Below are Poisson's ratio, Debye temperature and longitudinal speed of sound for 8 crystals of two elements. All numbers come from our own SevenNet-l3i5 calculations in SevenNet.

| crystal | structure | Poisson's ratio | elastic Debye temperature (K) | longitudinal speed of sound (km/s) |
|---|---|---|---|---|
| Si9Sn | I-4m2 | 0.280 | 449 | 6.8 |
| Ru2Re | Cmcm | 0.381 | 349 | 5.7 |
| Th3Pb2 | P4/mbm | 0.368 | 143 | 3.0 |
| ErS | rock salt | 0.352 | 249 | 4.2 |
| Mo3Si | Pm-3n | 0.370 | 399 | 6.4 |
| Mn4N | Pm-3m | 0.287 | 522 | 6.3 |
| PtW | Pmma | 0.385 | 257 | 4.4 |
| TiMo | CsCl type | 0.396 | 335 | 6.0 |

The table shows the Debye temperature mostly following the longitudinal speed of sound: higher longitudinal speed of sound, higher Debye temperature. Si9Sn and Mn4N do not fit the tendency. With the higher longitudinal speed of sound (6.8 km/s against 6.3 km/s), Si9Sn still has the lower Debye temperature (449 K against 522 K). The longitudinal speed of sound is highest for Si9Sn (6.8 km/s) and lowest for Th3Pb2 (3.0 km/s).